### Calculated mean nearest-neighbour distances of crystals that contain bromine

For 8 crystals that contain bromine, the mean nearest-neighbour distances were computed with SevenNet-0+D3(BJ). The program used was SevenNet. The table summarises the results. The mean atomic mass given in the table is not a result of the calculations. It follows directly from the chemical formula.

| crystal | structure | mean nearest-neighbour distance (Å) | mean atomic mass (u) |
|---|---|---|---|
| Li6PBrO5 | F-43m | 1.859 | 18 |
| GeBr4 | P-43m | 2.306 | 78 |
| CdGeBr6 | R3 | 2.549 | 83 |
| BeBrCl | Ima2 | 2.073 | 41 |
| BeBr2 | Ibam | 2.191 | 56 |
| Sc2H3Br3 | R32 | 2.241 | 42 |
| CuBr | zinc blende | 2.432 | 72 |
| CaBr2 | Pnnm | 2.886 | 67 |

When we compare mean nearest-neighbour distance and mean atomic mass, we find that the two tend to rise together: a larger mean nearest-neighbour distance mostly goes with a higher mean atomic mass. Not every crystal fits this picture. For CaBr2 the mean nearest-neighbour distance is 2.886 Å, which is larger than the 2.306 Å of GeBr4, but for GeBr4 the mean atomic mass is 78 u, and that of CaBr2, 67 u, is lower. Of the crystals in the table, CaBr2 has the largest mean nearest-neighbour distance, 2.886 Å, and Li6PBrO5 has the smallest, 1.859 Å.